Mean nearest-neighbour distance, minimum direct gap and density of crystals of space group R3m

Below are the mean nearest-neighbour distance, minimum direct gap and density of 13 crystals of space group R3m. We calculated them with PBE, using VASP. Bear in mind that the mean atomic mass is not a computed value. The formula fixes it.

```
crystal	mean nearest-neighbour distance (Å)	mean atomic mass (u)	minimum direct gap (eV)	density (g/cm³)
ScAlMgO4	1.95	22.9	4.261	3.44
Zn5SeS4	2.37	53.4	1.458	4.25
Al5In2Sb2As5	2.53	70.2	0.270	4.31
Al3GaSb4	2.70	79.7	0.469	4.38
Al4InSb5	2.71	83.2	0.637	4.40
ZnBeTeS	2.36	58.5	0.907	4.47
Cu3TeS3Cl	2.33	56.2	0.964	4.53
Zn5TeSe2S2	2.43	67.7	0.239	4.82
CsTlPtBr3Cl3	2.67	97.6	1.638	4.86
Y2Sc4GaN7	2.29	37.5	0.953	5.12
LaTlSeS	3.03	113.6	2.388	6.04
SrZrHfSnO6	2.13	57.2	3.436	6.48
HfPbO3	2.13	86.7	3.034	9.86
```

On the whole, a crystal with a larger mean nearest-neighbour distance also has a higher mean atomic mass. This is a tendency, not a law. Zn5SeS4 and HfPbO3 break the pattern. With 2.37 Å against 2.13 Å, Zn5SeS4 has the larger mean nearest-neighbour distance. Its mean atomic mass of 53.4 u is lower than the 86.7 u of HfPbO3. The largest mean nearest-neighbour distance belongs to LaTlSeS, with 3.03 Å. The smallest mean nearest-neighbour distance belongs to ScAlMgO4, with 1.95 Å.

These results say nothing about whether each crystal can actually be made. Some of them exist only on paper.